## Volume per atom and maximum zone-centre phonon frequency without LO shift in a set of crystals of space group P4/nmm

Calculations with PET-OMat-S, run in UPET, provide the volume per atom and maximum zone-centre phonon frequency without LO shift of the 11 crystals of space group P4/nmm listed below. Unlike the other columns, the mean atomic mass is determined by the formula alone and was not calculated.

| crystal | volume per atom (Å³) | mean atomic mass (u) | max. phonon at Γ, no LO shift (cm⁻¹) |
|---|---|---|---|
| ScPdC2 | 12.161 | 44 | 1386 |
| WO3 | 14.350 | 58 | 985 |
| BeCuP | 11.973 | 35 | 532 |
| PtSi | 14.927 | 112 | 373 |
| HfTiSi | 17.274 | 85 | 339 |
| YReSi | 19.106 | 101 | 335 |
| PdSi | 14.437 | 67 | 329 |
| ZnCr4Ga | 12.822 | 57 | 291 |
| LiCdBi | 24.144 | 109 | 279 |
| YMnGa | 19.774 | 71 | 218 |
| SmBiTe | 31.268 | 162 | 119 |

As a rule, those crystals whose maximum zone-centre phonon frequency without LO shift is higher have a volume per atom that is smaller. Not every crystal fits. PtSi has a higher maximum zone-centre phonon frequency without LO shift than ZnCr4Ga (373 cm⁻¹ against 291 cm⁻¹), but a larger volume per atom (14.927 Å³ against 12.822 Å³).

Similarly, whereas HfTiSi has a higher maximum zone-centre phonon frequency without LO shift than PdSi (339 cm⁻¹ and 329 cm⁻¹ respectively), the volume per atom of HfTiSi is larger than that of PdSi, with values of 17.274 Å³ and 14.437 Å³. The extremes of the maximum zone-centre phonon frequency without LO shift in this set are ScPdC2, at 1386 cm⁻¹, and SmBiTe, at 119 cm⁻¹, the former being the highest and the latter the lowest.